Below you'll find Young's moduli for 14 crystals that contain lanthanum. These are calculated values (CHGNet 0.3.0, run in the chgnet package). Mean atomic mass is just worked out from the formula, so it isn't a computed result like the other columns.

```
crystal,mean atomic mass (u),Young's modulus (GPa)
La2TiNiO6 (P4/mmm),48.0,143
LaBi (rock salt),173.9,24
La2CoO4 (I4/mmm),57.2,95
LaFe2BiO6 (R3),55.6,106
La2NiSnO6 (P2_1/c),55.1,114
NaLaTaAlO6 (F-43m),46.6,202
LaP (rock salt),84.9,45
LaIn3 (Cu3Au type),120.8,10
LaLu2FeO6 (Amm2),64.1,126
LaRh3B (Pm-3m),91.7,55
LaLu2AlO6 (Amm2),61.2,140
La2AlRuO6 (P4/mmm),50.2,111
LaScFeBiO6 (R3),54.5,118
La2O3 (P-3m1),65.2,50
```

NaLaTaAlO6 has the highest Young's modulus in the table (202 GPa), and LaIn3 has the lowest Young's modulus (10 GPa). Going up in mean atomic mass, the Young's modulus mostly goes down: a higher mean atomic mass tends to come with a lower Young's modulus. It doesn't hold for LaLu2AlO6 and La2AlRuO6. With 61.2 u against 50.2 u, LaLu2AlO6 has the higher mean atomic mass of the two, yet its Young's modulus (140 GPa) is higher than that of La2AlRuO6 (111 GPa).

Whether each of these crystals can actually be made isn't something these calculations reveal, and some of them exist only on paper.